**Computed electron mean free path at 300 K, mean nearest-neighbour distance and Young's modulus of crystals that contain titanium**

The table lists 10 crystals that contain titanium with their electron mean free path at 300 K, mean nearest-neighbour distance and Young's modulus. We calculated these values with PBEsol, using the unnamed plane-wave code.

```
crystal     structure  electron mean free path at 300 K (nm)  mean nearest-neighbour distance (Å)  Young's modulus (GPa)
Ti3W5           Im-3m                                   3.54                                2.720                    177
HfTi2CN2       I4/mmm                                   3.70                                2.109                    474
TiTa3Si2         Fmm2                                   4.43                                2.576                    324
TiCoAg2          P4mm                                   4.47                                2.588                    104
TiTa2N3          Amm2                                   5.35                                2.182                    537
ZrTiSi          P-62m                                   6.66                                2.648                    221
TiCo6W          P-6m2                                   8.13                                2.439                    370
TiAl5Rh        P4/mmm                                   9.53                                2.571                    174
TiCuW          P4/nmm                                   9.87                                2.618                    239
BaSrTiNbO6      F-43m                                  14.63                                2.154                    265
```

Crystals with a higher Young's modulus tend to have a smaller mean nearest-neighbour distance. The trend is not strict. TiCuW and TiAl5Rh run against this trend. TiCuW has the higher Young's modulus (239 GPa against 174 GPa). Yet its mean nearest-neighbour distance is larger (2.618 Å against 2.571 Å). At 537 GPa, TiTa2N3 shows the highest Young's modulus of the set. TiCoAg2 shows the lowest, with 104 GPa.